This screening covers 17 point defects in crystals that contain palladium. For each crystal, the outward shift of the neighbours and defect formation energy were computed at the PBEsol level using GPAW.

| crystal | crystal structure | defect | mean outward shift of neighbours (Å) | defect formation energy (eV) |
|---|---|---|---|---|
| Na2PdC2 | P-3m1 | Pd-on-Na antisite, −2% biaxial strain in the (0001) plane, cell of 30 atoms | −0.33 | 2.163 |
| Ti4PdPt3Ge4 | P-43m | Pt vacancy, cell of 23 atoms | −0.14 | 3.152 |
| Li2PdH4 | I4/mmm | H vacancy, cell of 27 atoms | −0.07 | 1.186 |
| TiPd2MoSi4 | P4/mmm | Ti vacancy, cell of 31 atoms | −0.07 | 2.064 |
| HfNi2PdGe2 | P4mm | Ni-on-Hf antisite, cell of 24 atoms | −0.07 | 1.279 |
| LiPd | WC type | Li vacancy, cell of 35 atoms | −0.05 | 1.152 |
| LiPd2Sn | Heusler | Sn-on-Li antisite, cell of 32 atoms | −0.01 | 1.166 |
| PdSeS | P2_1/c | S vacancy, cell of 23 atoms | −0.01 | 2.205 |
| PdSe2 | Pa-3 | Se vacancy, cell of 23 atoms | −0.01 | 0.725 |
| NaPdPSe4 | I4/mcm | P-on-Pd antisite, cell of 28 atoms | 0.01 | 1.567 |
| LiPd2Ge | Heusler | Ge-on-Pd antisite, cell of 32 atoms | 0.02 | 1.290 |
| Ca2Pd3Ge | R-3m | Ge vacancy, cell of 23 atoms | 0.02 | 2.775 |
| Nb2PdS6 | – | Nb vacancy, sheet, cell of 26 atoms | 0.03 | 6.269 |
| HfPdSi | Pnma | Pd-on-Si antisite, cell of 24 atoms | 0.04 | 2.058 |
| CsRbPdCl6 | F-43m | Cl vacancy, cell of 35 atoms | 0.04 | 1.163 |
| Y2NiPdBi2 | R3m | Bi vacancy (4-fold site), cell of 23 atoms | 0.07 | 3.779 |
| Al2Ga2PdGe | R3m | Ge-on-Pd antisite, cell of 24 atoms | 0.12 | 2.297 |

The defect formation energy of the Nb vacancy in Nb2PdS6 is the highest in this set, at 6.269 eV. At the other end, the Se vacancy in PdSe2 has a defect formation energy of 0.725 eV. Knowing the outward shift of the neighbours of a crystal in this table does not help predict its defect formation energy. Splitting the table helps here. The 4 crystals that contain lithium average 1.198 eV in defect formation energy, and the rest average 2.423 eV. The defect energies refer to neutral defects. Atoms are taken from or given to the pure elements.